For 8 nitrogen-doped crystals we have calculated the distance to the site's neighbours and change in volume per atom with SevenNet-l3i5, using SevenNet, and the results are collected in the following table.

```
crystal    crystal structure                                                             defect  mean distance to neighbours (Å)  change in volume (%)
K2O             antifluorite                                          N-doped, cell of 24 atoms                             2.90                  1.98
SnC                   P6_3mc                                          N-doped, cell of 36 atoms                             2.21                 -0.03
Cd2SeS                 P-4m2                                          N-doped, cell of 24 atoms                             2.20                 -3.48
MgZnO2                  R-3m  N-doped, −3% biaxial strain in the (0001) plane, cell of 28 atoms                             2.08                 -0.20
Na2CuAgO4                P-1                                          N-doped, cell of 24 atoms                             1.93                  0.80
ZnWO4                   P2/c                                          N-doped, cell of 24 atoms                             1.80                  0.37
SiO2                  P3_221                                          N-doped, cell of 27 atoms                             1.74                  0.61
LaB2ClO4                 P-1                                          N-doped, cell of 32 atoms                             1.39                  1.40
```

Of all the crystals in the table, N-doped K2O has the largest change in volume per atom, 1.98 %, and N-doped Cd2SeS the smallest, -3.48 %. If one sorts the table by distance to the site's neighbours, the change in volume per atom shows no clear pattern along the list. For N-doped SnC the distance to the site's neighbours is 2.21 Å, for N-doped Cd2SeS it is 2.20 Å, hardly different. The change in volume per atom of the two, -0.03 % and -3.48 %, differs clearly.